The following values of maximum atomic spin moment, change in volume per atom and gap between filled and empty levels for 8 nitrogen-doped crystals that contain oxygen are calculated, not measured. The calculations used PBEsol as implemented in Quantum ESPRESSO.

| crystal | crystal structure | defect | max. spin moment of an atom (μB) | change in volume (%) | gap between filled and empty levels (eV) |
|---|---|---|---|---|---|
| WO3 | ReO3 type | N-doped, cell of 32 atoms | 0.46 | 0.57 | 0.000 |
| HfTiO4 | P-42_1m | N-doped, cell of 24 atoms | 0.48 | 1.15 | 0.364 |
| SnSiO4 | Cmmm | N-doped, cell of 24 atoms | 0.50 | 1.00 | 0.473 |
| BaSrTi2O6 | I4mm | N-doped, cell of 30 atoms | 0.52 | 0.32 | 0.000 |
| KLaTi2O6 | Pmm2 | N-doped, cell of 40 atoms | 0.53 | 0.60 | 0.233 |
| ScTaO4 | I-4m2 | N-doped, cell of 30 atoms | 0.54 | 0.53 | 0.545 |
| Ta2O5 | C2/m | N-doped, cell of 28 atoms | 0.55 | 0.84 | 1.000 |
| BaSrO2 | P-6m2 | N-doped, cell of 36 atoms | 0.70 | 0.67 | 0.502 |

As a rule, though not always, a larger gap between filled and empty levels comes with a larger maximum atomic spin moment. The tendency does not hold for N-doped HfTiO4 and N-doped BaSrTi2O6. Although N-doped HfTiO4 has a larger gap between filled and empty levels (0.364 eV, against 0.000 eV for N-doped BaSrTi2O6), its maximum atomic spin moment of 0.48 μB is smaller than the 0.52 μB of N-doped BaSrTi2O6. In terms of maximum atomic spin moment, N-doped BaSrO2 comes top with 0.70 μB and N-doped WO3 bottom with 0.46 μB.